# Work function, surface energy, density of states near the Fermi level and mean nearest-neighbour distance across films that contain iridium

The table lists the work function, surface energy, density of states near the Fermi level and mean nearest-neighbour distance of 11 films that contain iridium, calculated with r2SCAN in VASP.

```
crystal          crystal structure    film  work function (eV)  surface energy (J/m²)  DOS within 0.2 eV of the Fermi level (states/eV per atom)  mean nearest-neighbour distance (Å)
IrRu(11-20)                   R-3m   5.4 Å                 4.8                    3.1                                                      1.123                                 2.54
IrSi2(111)                fluorite  13.1 Å                 5.1                    1.2                                                      0.432                                 2.43
IrW(001)                      Pmma  19.2 Å                 5.1                    2.6                                                      0.703                                 2.72
PtIrSiGe(100)               Pmn2_1   3.6 Å                 4.8                    1.2                                                      0.440                                 2.37
CuIr(11-20)                   R-3m   5.3 Å                 5.0                    2.5                                                      1.100                                 2.50
PdIrGe(100)                 P4/nmm   3.8 Å                 5.0                    1.6                                                      0.915                                 2.49
IrMo(001)                     Pmma  19.2 Å                 5.0                    2.6                                                      0.770                                 2.71
ZrIr2MoSi2(100)             Pmn2_1   3.8 Å                 4.5                    2.5                                                      0.733                                 2.47
CdIr4(10-11)                  R-3m   4.7 Å                 5.0                    2.2                                                      1.182                                 2.58
IrGe(010)                     Pnma   5.3 Å                 4.9                    1.7                                                      0.415                                 2.43
Ti2NiIrSi2(100)             Pmn2_1   3.7 Å                 4.6                    2.5                                                      0.910                                 2.40
```

- Crystals with a larger mean nearest-neighbour distance tend to have a higher surface energy as well.
- The tendency does not hold for PdIrGe(100) compared with Ti2NiIrSi2(100). Although the mean nearest-neighbour distance of PdIrGe(100) is larger, 2.49 Å as opposed to 2.40 Å, its surface energy of 1.6 J/m² is lower than the 2.5 J/m² of Ti2NiIrSi2(100).
- A mean surface energy of 1.5 J/m² is found for the 3 entries that contain germanium, as against 2.4 J/m² for the others.
- With mean nearest-neighbour distance values of 2.50 Å and 2.49 Å, CuIr(11-20) and PdIrGe(100) are close in this respect. Their surface energy, however, is 2.5 J/m² and 1.6 J/m² respectively.